Calculated with PBEsol in VASP, the formation energy, mean nearest-neighbour distance and density of states near the Fermi level of 10 crystals that contain antimony are set out below. The column of mean atomic mass follows directly from each formula rather than from the calculations.

| crystal | mean atomic mass (u) | formation energy (eV/atom) | mean nearest-neighbour distance (Å) | DOS within 0.2 eV of the Fermi level (states/eV per atom) |
|---|---|---|---|---|
| EuPdSb (P6_3/mmc) | 126.71 | −0.9737 | 2.843 | 2.2 |
| SrZrNi2Sb2 (R3m) | 89.96 | −0.7068 | 2.600 | 0.2 |
| ScAl2Sb3 (P-6m2) | 77.37 | −0.2390 | 2.845 | 0.5 |
| Ga3Sb2P (P3m1) | 80.61 | −0.1457 | 2.497 | 0.0 |
| InSbSe3 (R3m) | 94.70 | −0.0430 | 2.772 | 0.4 |
| Cu3AuSb4 (P2/m) | 109.33 | −0.0145 | 2.636 | 0.4 |
| CdSnSb2 (R3m) | 118.66 | 0.0446 | 2.783 | 0.2 |
| AlIn4Sb4As (P4mm) | 104.82 | 0.0898 | 2.882 | 0.5 |
| WSb2 (Pnnm) | 142.45 | 0.3627 | 2.743 | 0.8 |
| Sb2CS (P6_3/mmc) | 71.90 | 0.6830 | 2.569 | 0.3 |

The density of states near the Fermi level ranges from 0.0 states/eV per atom for Ga3Sb2P to 2.2 states/eV per atom for EuPdSb. On the whole, a larger mean nearest-neighbour distance goes with a higher density of states near the Fermi level. One departure from the tendency involves CdSnSb2 and Cu3AuSb4. Although CdSnSb2 has the larger mean nearest-neighbour distance of the two, at 2.783 Å against 2.636 Å, its density of states near the Fermi level of 0.2 states/eV per atom is lower than the 0.4 states/eV per atom of Cu3AuSb4. Although their mean nearest-neighbour distances are almost equal, at 2.843 Å and 2.845 Å, EuPdSb and ScAl2Sb3 differ clearly in density of states near the Fermi level: 2.2 states/eV per atom against 0.5 states/eV per atom.